**Calculated maximum shift of a host atom, defect formation energy and maximum atomic spin moment for point defects in crystals that contain gallium**

Below are the maximum shift of a host atom, defect formation energy and maximum atomic spin moment of 6 point defects in crystals that contain gallium. Each value was computed with r2SCAN+D4 in the unnamed code.

\begin{tabular}{lrrrrr}
\hline
crystal & crystal structure & defect & max. shift of a host atom (Å) & defect formation energy (eV) & max. spin moment of an atom (μB) \\
\hline
Ga3InS4 & P3m1 & Ga vacancy (site 1 of 3), cell of 31 atoms & 0.7 & 3.7 & 0.08 \\
GaInN2 & R3m & In vacancy, cell of 27 atoms & 0.2 & 6.2 & 0.64 \\
Ga4P3N & P-4m2 & P interstitial, cell of 33 atoms & 0.9 & 1.4 & 0.10 \\
AlGa3In2N6 & P3m1 & In vacancy (site 1 of 2), cell of 35 atoms & 0.2 & 6.0 & 0.57 \\
AlGaO3 & R3c & Al vacancy, cell of 39 atoms & 0.3 & 13.2 & 0.53 \\
InGaZnO4 & Imma & Zn-on-In antisite, cell of 28 atoms & 0.1 & 2.1 & 0.13 \\
\hline
\end{tabular}

In most of the table, where the defect formation energy is higher, the maximum atomic spin moment is larger as well. The Ga vacancy in Ga3InS4 and the P interstitial in Ga4P3N run against this tendency. Although the defect formation energy of the Ga vacancy in Ga3InS4 is higher, 3.7 eV as against 1.4 eV, its maximum atomic spin moment (0.08 μB) is smaller than that of the P interstitial in Ga4P3N (0.10 μB). The maximum atomic spin moment is largest for the In vacancy in GaInN2 (0.64 μB) and smallest for the Ga vacancy in Ga3InS4 (0.08 μB).

The defects are neutral, and their energies refer to atoms exchanged with the pure elements.